Calculated values of shear modulus, heat capacity at 300 K and lattice parameter a for crystals of space group P-43m that contain nitrogen

The shear modulus, heat capacity at 300 K and lattice parameter a of 11 crystals of space group P-43m that contain nitrogen are listed in the table below. All values were calculated with PET-OMAD-S in UPET.

```
crystal,shear modulus (GPa),isobaric heat capacity at 300 K (J/(K·mol of atoms)),a (Å)
Ga4As3N,45.58,22.56,5.37
In3BN4,85.62,17.94,4.63
In4AsN3,34.07,21.30,5.27
Al4PN3,71.63,17.58,4.66
In4SbN3,30.97,21.77,5.38
In4As3N,29.31,23.12,5.81
B4As3N,135.54,16.59,4.51
Al3BN4,159.22,14.31,4.20
Ga3BN4,125.82,16.23,4.28
InB3N4,155.95,13.85,4.00
Ga4SbN3,57.99,21.13,4.93
```

The shear modulus is highest for Al3BN4 (159.22 GPa) and lowest for In4As3N (29.31 GPa). An inverse relation between lattice parameter a and shear modulus is seen: the crystals with a larger lattice parameter a mostly show a lower shear modulus. The tendency does not hold for Ga4As3N and In4AsN3. With a lattice parameter a of 5.37 Å, Ga4As3N exceeds In4AsN3 (5.27 Å), but its shear modulus, 45.58 GPa, is higher than that of In4AsN3, 34.07 GPa. When the table is divided into the 5 crystals that contain boron and the others, mean shear moduli of 132.43 GPa and 44.92 GPa are found, respectively. A steady decline in the shear modulus is observed when a single element is replaced by its heavier group homologues (Al3BN4 159.22 GPa, Ga3BN4 125.82 GPa, In3BN4 85.62 GPa).